For 12 crystals of three elements I computed the effective electron mass and minimum direct gap with LDA. The calculations were carried out in GPAW, and the table summarizes the results. All calculations start from structures that I relaxed previously with r2SCAN. I obtained the mean atomic mass from the chemical formula alone, not from the calculations.

\begin{tabular}{lrrrr}
\hline
crystal & structure & electron mass (mₑ) & minimum direct gap (eV) & mean atomic mass (u) \\
\hline
Zn2CdS3 & Cmc2\_1 & 0.14 & 1.52 & 56.56 \\
Al4AsP3 & Amm2 & 0.30 & 1.38 & 34.47 \\
ZrGeO4 & P4/nbm & 1.05 & 3.54 & 37.98 \\
CsMgI3 & P6\_3/mmc & 0.56 & 3.06 & 107.58 \\
ZrPtGe & half-Heusler & 1.10 & 1.78 & 119.64 \\
Ga4CO4 & Cmc2\_1 & 0.27 & 2.77 & 39.43 \\
AgPO3 & R-3 & 0.40 & 1.08 & 37.37 \\
CdZnS2 & P-4m2 & 0.12 & 1.16 & 60.48 \\
Cs2SnCl6 & Fm-3m & 0.55 & 2.47 & 66.36 \\
AlGeP & P3m1 & 0.34 & 0.98 & 43.53 \\
In2CdSe4 & P-42m & 0.10 & 0.75 & 93.99 \\
Zn2CdSe3 & Cmc2\_1 & 0.07 & 0.81 & 80.01 \\
\hline
\end{tabular}

In this set, the minimum direct gap is largest for ZrGeO4 and smallest for In2CdSe4, at 3.54 eV and 0.75 eV respectively. The effective electron mass and the minimum direct gap broadly go together in this table. A larger effective electron mass usually comes with a larger minimum direct gap. I find a departure from this tendency in AgPO3 and Zn2CdS3. The effective electron mass is 0.40 mₑ for AgPO3 and 0.14 mₑ for Zn2CdS3, so it is larger for AgPO3, yet the minimum direct gap of AgPO3, 1.08 eV, is smaller than the 1.52 eV of Zn2CdS3. I also find the opposite behaviour for ZrPtGe and CsMgI3, where the larger effective electron mass belongs to ZrPtGe (1.10 mₑ, compared with 0.56 mₑ for CsMgI3) but the minimum direct gap of ZrPtGe, 1.78 eV, is smaller than the 3.06 eV obtained for CsMgI3. I find a mean minimum direct gap of 1.06 eV for the 4 crystals that contain cadmium, and of 2.13 eV for the rest.